The table lists mean nearest-neighbour distance, density and formation energy for 12 crystals that contain nickel, calculated with MACE-MPA-0 in MACE. The calculations do not produce the mean atomic mass. The formula determines it.

```
crystal,mean atomic mass (u),mean nearest-neighbour distance (Å),density (g/cm³),formation energy (eV/atom)
TiNiSi4 (Amm2),36.5,2.456,4.64,-0.2577
ZnNiS4 (P2_1/c),42.1,2.195,4.25,-0.2930
CoNiSi2 (P2_1),43.4,2.333,6.61,-0.5443
FeNi (Fmmm),57.3,2.497,8.29,-0.0216
Mn3Co2Ni7 (P2/m),57.8,2.516,8.40,-0.0823
MnFe2Co2Ni7 (Pmmm),57.9,2.491,8.54,-0.0673
FeNi3 (Cmmm),58.0,2.501,8.61,-0.0298
Sc6NiTe2 (P-62m),64.8,2.855,4.94,-0.6890
In2Ni3S2 (R-3m),67.1,2.331,6.72,-0.4182
LaMn2Ni3 (P6/mmm),70.8,2.570,7.57,-0.1683
Ni5Pd3 (P2/m),76.6,2.562,10.01,0.0471
LaNiPtSi2 (I4mm),89.8,2.526,8.43,-0.8754
```

At the top in mean nearest-neighbour distance stands Sc6NiTe2 with 2.855 Å, at the bottom ZnNiS4 with 2.195 Å. Sorting by mean atomic mass roughly sorts by mean nearest-neighbour distance too: the higher the mean atomic mass, the larger the mean nearest-neighbour distance, on the whole. Exceptions exist, among them In2Ni3S2 and FeNi. The mean atomic mass of In2Ni3S2 is higher (67.1 u versus 57.3 u), while its mean nearest-neighbour distance is smaller (2.331 Å versus 2.497 Å).